**Table of band gap and density for crystals that contain antimony**

We have now calculated the band gap and density for 13 crystals that contain antimony, using r2SCAN+D3(BJ) in VASP, and the results are collected in the table. The mean atomic mass is given by the formula of each crystal and is not an output of the calculations.

```json
[
  {"crystal": "Al3B3SbN5 (Cm)", "mean atomic mass (u)": 25, "band gap (eV)": 0.000, "density (g/cm³)": 2.9},
  {"crystal": "Al4Sb2AsP (P-42m)", "mean atomic mass (u)": 57, "band gap (eV)": 0.984, "density (g/cm³)": 3.8},
  {"crystal": "SiGeSb2Cl2 (Pmm2)", "mean atomic mass (u)": 69, "band gap (eV)": 0.000, "density (g/cm³)": 3.9},
  {"crystal": "SbI3 (R-3)", "mean atomic mass (u)": 126, "band gap (eV)": 2.277, "density (g/cm³)": 5.0},
  {"crystal": "Ga4Sb3P (P-43m)", "mean atomic mass (u)": 84, "band gap (eV)": 0.220, "density (g/cm³)": 5.4},
  {"crystal": "GaSb (zinc blende)", "mean atomic mass (u)": 96, "band gap (eV)": 0.515, "density (g/cm³)": 5.6},
  {"crystal": "BiSb5Te3Se4S2 (P1)", "mean atomic mass (u)": 105, "band gap (eV)": 0.730, "density (g/cm³)": 6.1},
  {"crystal": "Sb2Te3 (P-3m1)", "mean atomic mass (u)": 125, "band gap (eV)": 0.376, "density (g/cm³)": 6.2},
  {"crystal": "Bi2Sb2S3 (R-3m)", "mean atomic mass (u)": 108, "band gap (eV)": 0.000, "density (g/cm³)": 6.5},
  {"crystal": "Sb4TeSe (P-3m1)", "mean atomic mass (u)": 116, "band gap (eV)": 0.000, "density (g/cm³)": 6.5},
  {"crystal": "Sb2Te3 (C2/c)", "mean atomic mass (u)": 125, "band gap (eV)": 0.000, "density (g/cm³)": 6.6},
  {"crystal": "BiSbSe3 (R3m)", "mean atomic mass (u)": 114, "band gap (eV)": 0.380, "density (g/cm³)": 6.7},
  {"crystal": "Bi2Sb4Te8Se (Cm)", "mean atomic mass (u)": 134, "band gap (eV)": 0.467, "density (g/cm³)": 6.8}
]
```

None of the other crystals reaches the density of Bi2Sb4Te8Se, which is 6.8 g/cm³, and none goes below that of Al3B3SbN5, which is 2.9 g/cm³. On the whole, the density follows the mean atomic mass upward, although some crystals may not fit the trend. The trend does not hold for SbI3 compared with Bi2Sb2S3. With 126 u against 108 u, SbI3 has the higher mean atomic mass, but its density of 5.0 g/cm³ is lower than that of Bi2Sb2S3, which is 6.5 g/cm³. The lower density of SbI3 comes entirely from how much space its atoms need. Its volume per atom is 41.63 Å³, against 27.62 Å³ for Bi2Sb2S3, which outweighs the heavier atoms of SbI3. BiSbSe3 and Sb2Te3 (P-3m1) break the tendency too, since Sb2Te3 (P-3m1) reaches the higher mean atomic mass (125 u against 114 u) but ends up with the lower density (6.2 g/cm³ against 6.7 g/cm³). Why is Sb2Te3 (P-3m1) less dense than BiSbSe3 when its atoms are heavier? They are spread out more, at 33.32 Å³ per atom compared with 28.00 Å³. Density is mean atomic mass over volume per atom, so the larger volume settles it. Averaged over the 5 crystals that contain tellurium, the density is 6.4 g/cm³. The other crystals average 5.0 g/cm³.